### Data for films with (11-20) faces: surface energy and mean nearest-neighbour distance

Below are 8 films with (11-20) faces with their surface energy and mean nearest-neighbour distance. All values are calculated, with PET-OMAD-S in UPET.

| crystal | crystal structure | film | surface energy (J/m²) | mean nearest-neighbour distance (Å) |
|---|---|---|---|---|
| Ti4CN3(11-20) | R-3m | 6.0 Å | 3.28 | 1.9871 |
| TiSiC2(11-20) | P3m1 | 9.7 Å | 1.95 | 1.8862 |
| GaP(11-20) | R-3m | 5.8 Å | 0.90 | 2.2606 |
| PdSb(11-20) | NiAs type | 6.1 Å | 0.88 | 2.6517 |
| GaAlAs2(11-20) | R3m | 6.1 Å | 0.74 | 2.4447 |
| SrMgCuSb2(11-20) | P3m1 | 6.7 Å | 0.46 | 2.7315 |
| Pb3TeSeS(11-20) | P3m1 | 10.9 Å | 0.46 | 2.8279 |
| CdS(11-20) | wurtzite | 6.2 Å | 0.41 | 2.4678 |

Of the crystals listed, Ti4CN3(11-20) has the highest surface energy (3.28 J/m²) and CdS(11-20) the lowest surface energy (0.41 J/m²). As a rule, the surface energy falls as the mean nearest-neighbour distance rises in this table, though not in every case. I note SrMgCuSb2(11-20) and CdS(11-20) as one departure from the rule. The mean nearest-neighbour distance of SrMgCuSb2(11-20) (2.7315 Å) is larger than that of CdS(11-20) (2.4678 Å), and still its surface energy, 0.46 J/m², is higher than 0.41 J/m².